Density and lattice parameter a across crystals with the rock-salt structure

I ran 8 crystals with the rock-salt structure through UPET 0.3.1 at the PET-OMat-S level. The table gives their density and lattice parameter a.

```
crystal  density (g/cm³)  a (Å)
YBi                 7.76  6.340
LaP                 5.09  6.052
MgTe                4.74  5.972
SnS                 5.01  5.848
YP                  4.36  5.672
ScP                 3.35  5.321
GaP                 4.86  5.162
PtH                17.57  4.201
```

For lattice parameter a, YBi is at the top with 6.340 Å. PtH is at the bottom with 4.201 Å. In this set, density and lattice parameter a look unrelated. In ScP 5.321 Å, YP 5.672 Å, LaP 6.052 Å, one element is replaced by the next one down its group. Each step raises the lattice parameter a.